## Crystals of two elements: minimum direct gap and effective electron mass

For 12 crystals of two elements, the table gives the minimum direct gap and effective electron mass, as calculated with PBE in ABINIT 10.8.3. Structures: relaxed with PBEsol before these calculations. Mean atomic mass: taken from the formula, not from the calculations.

| crystal | minimum direct gap (eV) | mean atomic mass (u) | electron mass (mₑ) |
|---|---|---|---|
| CdTe (zinc blende) | 0.7 | 120 | 0.063 |
| In2O3 (R-3c) | 1.2 | 56 | 0.156 |
| SnO2 (C2/c) | 1.2 | 50 | 0.286 |
| SnO2 (I4_1/amd) | 1.9 | 50 | 0.220 |
| ZnS (zinc blende) | 2.2 | 49 | 0.180 |
| Li3Sb (Fm-3m) | 2.5 | 36 | 0.366 |
| TiO2 (Fd-3m) | 3.3 | 27 | 0.941 |
| AlN (wurtzite) | 4.2 | 20 | 0.303 |
| Y2O3 (P-3m1) | 4.7 | 45 | 0.792 |
| HfO2 (Pca2_1) | 4.7 | 70 | 1.886 |
| SiO2 (P3_221) | 6.1 | 20 | 0.499 |
| BN (wurtzite) | 8.3 | 12 | 0.418 |

Crystals with a larger minimum direct gap mostly have a larger effective electron mass as well. BN and TiO2 go against this. BN has the larger minimum direct gap (8.3 eV against 3.3 eV), yet its effective electron mass is smaller: 0.418 mₑ against 0.941 mₑ. ZnS and SnO2 (C2/c) also depart from the tendency: the minimum direct gap of ZnS, 2.2 eV, is larger than that of SnO2 (C2/c), 1.2 eV, but the effective electron mass of ZnS, 0.180 mₑ, is smaller than that of SnO2 (C2/c), 0.286 mₑ. Of all entries, HfO2 has the largest effective electron mass and CdTe the smallest: 1.886 mₑ and 0.063 mₑ.